Mean nearest-neighbour distance and surface energy for a set of films that contain iridium

The table below lists the mean nearest-neighbour distance and surface energy of 8 films that contain iridium. I calculate all values with PET-MAD-S 1.6 in UPET.

| crystal | crystal structure | film | mean nearest-neighbour distance (Å) | surface energy (J/m²) |
|---|---|---|---|---|
| CoIrSiGe(100) | P2_1 | 9.4 Å | 2.357 | 1.278 |
| Al3Cu2Ir(100) | Cmmm | 6.3 Å | 2.531 | 1.367 |
| PtIrSiGe(100) | Pmn2_1 | 7.2 Å | 2.378 | 1.664 |
| PtIrGe2(010) | Pmc2_1 | 18.8 Å | 2.446 | 1.808 |
| CuIr2(101) | I4/mcm | 5.3 Å | 2.455 | 1.815 |
| PtIr3(0001) | P6_3/mmc | 9.0 Å | 2.681 | 2.188 |
| PtIr(10-10) | R-3m | 5.5 Å | 2.623 | 2.239 |
| IrRu(11-20) | WC type | 6.8 Å | 2.578 | 3.305 |

Crystals with a higher surface energy mostly have a larger mean nearest-neighbour distance as well, though not without exception. Against this tendency, PtIrGe2(010) has a higher surface energy than Al3Cu2Ir(100) (1.808 J/m² against 1.367 J/m²) and yet a smaller mean nearest-neighbour distance (2.446 Å against 2.531 Å). PtIr3(0001) has the largest mean nearest-neighbour distance in the table, 2.681 Å, and CoIrSiGe(100) the smallest, 2.357 Å.